## Crystals that contain mercury: density, formation energy and volume per atom

The table lists the density, formation energy and volume per atom of 15 crystals that contain mercury, as calculated with r2SCAN+SOC in the unnamed code.

```
crystal                density (g/cm³)  formation energy (eV/atom)  volume per atom (Å³)
MgHgTe2 (I-42d)                   5.79                      -0.626                  34.4
CdHgSnSe3 (P3m1)                  5.82                      -0.373                  31.8
ZnHgS2 (P6_3mc)                   6.10                      -0.591                  22.5
ZnCd2HgSe4 (Cm)                   6.13                      -0.643                  27.3
LiCuHgPbTe4 (I-4)                 6.33                      -0.339                  32.4
HgZnTe2 (P6_3mc)                  6.82                      -0.370                  31.7
Zn2HgSe3 (I2_12_12_1)             7.05                      -0.501                  22.3
Zn2HgTe3 (I2_12_12_1)             7.15                      -0.303                  27.7
ZnHg3Te4 (P-43m)                  7.32                      -0.304                  33.4
Hg3SeS2 (Imm2)                    7.67                      -0.261                  26.9
Li2HgBi (F-43m)                   7.69                      -0.252                  22.9
CdHgTeS (P4/mmm)                  8.00                      -0.272                  24.5
HgPbTeS (P4/mmm)                  8.47                      -0.255                  27.8
AlCu5Hg2 (I4/mmm)                11.02                      -0.002                  14.0
Ta2HgMo (Heusler)                15.43                       0.243                  17.7
```

A higher formation energy is in general accompanied by a higher density. An exception is formed by CdHgSnSe3 and ZnCd2HgSe4: CdHgSnSe3 has the higher formation energy (-0.373 eV/atom against -0.643 eV/atom), yet its density is lower (5.82 g/cm³ against 6.13 g/cm³). Values of formation energy extend from -0.643 eV/atom, calculated for ZnCd2HgSe4, up to 0.243 eV/atom, calculated for Ta2HgMo. Crystals that contain zinc, 6 in number, average -0.452 eV/atom in formation energy, while the remaining crystals average -0.237 eV/atom.